## Computed density and volume per atom for a set of crystals that contain calcium

Using UPET 0.3.1, we computed the density and volume per atom of 16 crystals that contain calcium at the PET-OMat-S level. The results are listed in the table.

| crystal | density (g/cm³) | volume per atom (Å³) |
|---|---|---|
| Ca2VMnO6 (P4/mmm) | 4.16 | 11.262 |
| Ca2TaFeO6 (P4/mmm) | 5.46 | 12.554 |
| CaSO4 (Cmcm) | 2.85 | 13.220 |
| CaMgHN (Imma) | 2.40 | 13.719 |
| CaZrO3 (cubic perovskite) | 4.21 | 14.157 |
| CaC2 (P-1) | 2.21 | 16.081 |
| CaCu4As2 (R-3m) | 6.50 | 16.198 |
| CaHClO (P6_3mc) | 2.34 | 16.418 |
| Ca2PbN2 (I4/mmm) | 5.82 | 17.998 |
| CaAgAs (P-62m) | 5.64 | 21.853 |
| Ca4P2O (I4/mmm) | 2.57 | 21.954 |
| CaMnSb2 (I4/mmm) | 5.60 | 25.118 |
| Ca2PCl (R-3m) | 2.35 | 25.850 |
| CaLi2 (cubic Laves) | 1.08 | 27.692 |
| CaTaTe3 (P6_3/mmc) | 6.67 | 30.062 |
| CsCaCl3 (cubic perovskite) | 2.84 | 32.700 |

Within this set, the density and the volume per atom show no clear relation to each other. The relation used throughout is that density is the mean atomic mass divided by the volume per atom, where a mass in u and a volume in Å³ give g/cm³ after multiplication by 1.6605. For the 6 crystals that contain oxygen, we obtain a mean volume per atom of 14.928 Å³, while the rest average 22.727 Å³.